# Calculated maximum shift of a host atom, defect formation energy and density of states near the Fermi level of hydrogen interstitials

Listed below are 6 hydrogen interstitials with their maximum shift of a host atom, defect formation energy and density of states near the Fermi level. All values were calculated with r2SCAN+D3(BJ), using the unnamed code.

| crystal | crystal structure | defect | max. shift of a host atom (Å) | defect formation energy (eV) | DOS within 0.4 eV of the Fermi level (states/eV per atom) |
|---|---|---|---|---|---|
| PdF5 | C2/c | H interstitial, cell of 37 atoms | 0.4 | -3.3 | 0.8 |
| NbSeS | Pm | H interstitial, cell of 37 atoms | 0.1 | -0.6 | 0.5 |
| MoTe2 | P2_1/m | H interstitial, cell of 25 atoms | 0.1 | 0.6 | 0.3 |
| Mo3B2 | P4/mbm | H interstitial, cell of 31 atoms | 0.1 | 0.9 | 0.5 |
| W2Te3Se | Pm | H interstitial, cell of 25 atoms | 0.1 | 0.7 | 0.3 |
| WN | wurtzite | H interstitial, cell of 37 atoms | 0.1 | -0.2 | 0.6 |

Broadly, as the defect formation energy rises here, the maximum shift of a host atom falls. The lowest defect formation energy is that of the H interstitial in PdF5, -3.3 eV. The highest is that of the H interstitial in Mo3B2, 0.9 eV. Only neutral defects are considered. Atoms added or removed are exchanged with the pure elements.